This table gives calculated distance to the site's neighbours, change in volume per atom, gap between filled and empty levels and maximum atomic spin moment for 6 point defects in crystals that contain nitrogen. The calculations used PBEsol and were run in the unnamed plane-wave code.

\begin{tabular}{lrrrrrr}
\hline
crystal & crystal structure & defect & mean distance to neighbours (Å) & change in volume (\%) & gap between filled and empty levels (eV) & max. spin moment of an atom (μB) \\
\hline
GaN & zinc blende & 12.5\% Cr & 1.934 & 0.3 & 0.000 & 2.312 \\
BN & wurtzite & Ni-doped, cell of 72 atoms & 1.792 & 2.0 & 0.312 & 1.444 \\
MgSiN2 & Pna2\_1 & Se-doped, cell of 32 atoms & 2.312 & 5.3 & 0.265 & 0.094 \\
Ge3N4 & P6\_3/m & Li-doped, cell of 42 atoms & 1.902 & 0.9 & 0.000 & 0.513 \\
InN & zinc blende & Ag-doped, cell of 32 atoms & 2.201 & 0.0 & 0.000 & 0.376 \\
Li4HN & I4\_1/a & C-doped, cell of 60 atoms & 2.129 & 1.3 & 0.291 & 0.434 \\
\hline
\end{tabular}

There is a clear tendency here. Where the change in volume per atom is larger, the gap between filled and empty levels is usually larger too. Se-doped MgSiN2 and Ni-doped BN go against this. Se-doped MgSiN2 has the larger change in volume per atom (5.3 % against 2.0 %), yet its gap between filled and empty levels is smaller (0.265 eV against 0.312 eV).